Crystals that contain tungsten: mean nearest-neighbour distance and formation energy

The table lists 18 crystals that contain tungsten with their mean nearest-neighbour distance and formation energy. I calculated all values with PBE in VASP.

| crystal | structure | mean nearest-neighbour distance (Å) | formation energy (eV/atom) |
|---|---|---|---|
| PtWSe2S2 | Imm2 | 2.430 | −0.314 |
| WP | Pnma | 2.472 | −0.382 |
| Ti2PtWSi4 | Pm | 2.485 | −0.424 |
| WMoO6 | Cmm2 | 1.784 | −2.070 |
| NbW4C5 | I4/mmm | 2.172 | 0.057 |
| HfNbW2C4 | Pmm2 | 2.204 | −0.132 |
| W2TeO9 | Cmmm | 1.917 | −1.681 |
| ZrWSi2O8 | Pm | 1.863 | −2.466 |
| VWSi2C4 | P3m1 | 1.926 | 0.181 |
| TiW4 | I4/m | 2.741 | −0.075 |
| ZrWS2 | Pmm2 | 2.535 | −0.733 |
| W3MoO12 | P4mm | 1.827 | −2.081 |
| MgW2P2O10 | P1 | 1.673 | −2.029 |
| NbW3C4 | Imm2 | 2.204 | −0.196 |
| GaCuW2O8 | P2 | 1.903 | −1.821 |
| Hf3TaW2N6 | P-6 | 2.131 | −1.055 |
| Ta5WC2N4 | Cm | 2.083 | −0.839 |
| Nb7WCN5 | Amm2 | 2.163 | −0.829 |

Of all entries, VWSi2C4 shows the highest formation energy, 0.181 eV/atom. At the other end is ZrWSi2O8, with −2.466 eV/atom. The formation energy and the mean nearest-neighbour distance tend to rise together in this table.

Compare VWSi2C4 with ZrWS2: VWSi2C4 has the higher formation energy (0.181 eV/atom versus −0.733 eV/atom), but a mean nearest-neighbour distance (1.926 Å) that is smaller than that of ZrWS2 (2.535 Å). Averaged over the 6 crystals that contain oxygen, the formation energy is −2.025 eV/atom, against −0.395 eV/atom for the rest.